For 9 crystals of space group P4/m, net spin moment per atom, lattice parameter c, density and mean nearest-neighbour distance were calculated with PBEsol using VASP 6.6.1. The results are given below.

```
crystal,net moment per atom (μB),c (Å),density (g/cm³),mean nearest-neighbour distance (Å)
Fe5Co4Pd,2.109,2.816,9.019,2.435
Mn5Co4Pd,2.099,2.859,8.700,2.437
Co4Ni5Pd,1.046,2.539,9.619,2.405
Co4PdPt5,0.966,2.684,16.212,2.550
CaMnB4C4,0.441,3.445,3.192,1.736
MnFeMo4B4,0.388,3.139,8.687,2.120
MnFeW4B4,0.363,3.159,14.268,2.125
LaNdB4C4,0.337,3.824,5.637,1.778
MnCr4FeB4,0.304,2.879,7.033,2.021
```

On the whole, net spin moment per atom follows mean nearest-neighbour distance. Entries with a larger mean nearest-neighbour distance mostly show a larger net spin moment per atom. The tendency does not hold for Co4PdPt5 compared with Fe5Co4Pd. Although the mean nearest-neighbour distance of Co4PdPt5 is larger (2.550 Å against 2.435 Å), its net spin moment per atom, 0.966 μB, is smaller than the 2.109 μB of Fe5Co4Pd. Mn5Co4Pd and Co4Ni5Pd have nearly the same mean nearest-neighbour distance (2.437 Å and 2.405 Å) but clearly different net spin moments per atom (2.099 μB and 1.046 μB).